Crystals that contain aluminium: formation energies

This table lists the formation energies of 9 crystals that contain aluminium, calculated with PBE in CP2K. Unlike the other columns, the mean atomic mass is obtained from the formula alone.

\begin{tabular}{lrrr}
\hline
crystal & structure & formation energy (eV/atom) & mean atomic mass (u) \\
\hline
YAl3O6 & R3 & -3.07 & 26.6 \\
CaLiAlP2 & Pmmm & -0.27 & 27.2 \\
AlGa4N5 & C2/m & -0.25 & 37.6 \\
AlInO3 & cubic perovskite & -1.79 & 38.0 \\
Al2AsP & Pmn2\_1 & -0.59 & 40.0 \\
NbAlSn2O6 & P4/mmm & -2.00 & 45.3 \\
Mn5Al2Ga3 & C2/m & -0.22 & 53.8 \\
AlW3C2 & P6\_3/mmc & 0.08 & 100.4 \\
TaAl & C2/m & -0.12 & 104.0 \\
\hline
\end{tabular}

The formation energy and the mean atomic mass broadly increase together: where the formation energy is higher, the mean atomic mass is usually higher. CaLiAlP2 and NbAlSn2O6 run against the tendency: with a formation energy of −0.27 eV/atom against −2.00 eV/atom, CaLiAlP2 has the higher formation energy, whereas its mean atomic mass, 27.2 u against 45.3 u, is lower.